The table below lists the maximum gap near the Fermi level and maximum atomic spin moment of 8 point defects in crystals that contain oxygen, which I calculated with RPBE in VASP 6.6.1. Structure relaxation was done earlier, with PBEsol.

| crystal | crystal structure | defect | max. gap near the Fermi level (eV) | max. spin moment of an atom (μB) |
|---|---|---|---|---|
| Al3NO3 | R-3m | N interstitial, cell of 29 atoms | 1.14 | 0.5 |
| TiGeO4 | Cmmm | Ge vacancy, cell of 23 atoms | 1.57 | 0.8 |
| BaTiO3 | Amm2 | Ti vacancy, −1.6% biaxial strain in the (001) plane, cell of 29 atoms | 2.46 | 0.4 |
| AlGaO3 | Cm | Ga vacancy (6-fold site), cell of 29 atoms | 3.36 | 0.4 |
| CaSiSnO5 | C2/c | Ga-doped, cell of 32 atoms | 3.40 | 0.2 |
| Al3InO6 | R3 | Al vacancy (site 2 of 3), cell of 39 atoms | 3.83 | 0.3 |
| LiAlO2 | R-3m | Al vacancy, cell of 63 atoms | 6.30 | 0.3 |
| SiCO4 | C222_1 | B-doped, cell of 24 atoms | 6.62 | 0.1 |

The maximum gap near the Fermi level ranges from 1.14 eV for the N interstitial in Al3NO3 to 6.62 eV for B-doped SiCO4. On the whole, the maximum atomic spin moment is smaller where the maximum gap near the Fermi level is larger. I note the Al vacancy in LiAlO2 against Ga-doped CaSiSnO5 as an exception: the maximum gap near the Fermi level is 6.30 eV vs. 3.40 eV, so the maximum gap near the Fermi level of the Al vacancy in LiAlO2 is larger, while its maximum atomic spin moment, 0.3 μB, is larger than the 0.2 μB I get for Ga-doped CaSiSnO5.